# Crystals of space group Fddd: band gap and formation energy

The table below holds calculated values of band gap and formation energy for 15 crystals of space group Fddd. All of them come from PBEsol runs in VASP.

| crystal | band gap (eV) | formation energy (eV/atom) |
|---|---|---|
| Cd2Co | 0.00 | 0.190 |
| K2VAgS4 | 1.27 | -0.955 |
| NaH2N | 1.86 | -0.412 |
| SiO2 | 5.60 | -2.873 |
| Cs2NaTaS4 | 2.78 | -1.230 |
| ZrGe2 | 0.00 | -0.638 |
| Mg2Cu | 0.00 | -0.098 |
| RuB2 | 0.00 | -0.174 |
| K2VAgSe4 | 0.95 | -0.822 |
| Co2B | 0.00 | -0.306 |
| K2VAgTe4 | 0.56 | -0.529 |
| TiGe2 | 0.00 | -0.519 |
| K3Ca2SbO6 | 2.84 | -2.135 |
| Rb2Pd3Se4 | 0.86 | -0.709 |
| Tl2Ru | 0.00 | 0.533 |

The table shows a tendency for the band gap to decrease as the formation energy increases. Compare NaH2N with ZrGe2: NaH2N has the higher formation energy (-0.412 eV/atom versus -0.638 eV/atom) but the larger band gap (1.86 eV versus 0.00 eV). Along K2VAgS4 1.27 eV, K2VAgSe4 0.95 eV, K2VAgTe4 0.56 eV, one element descends its group and the band gap falls step by step.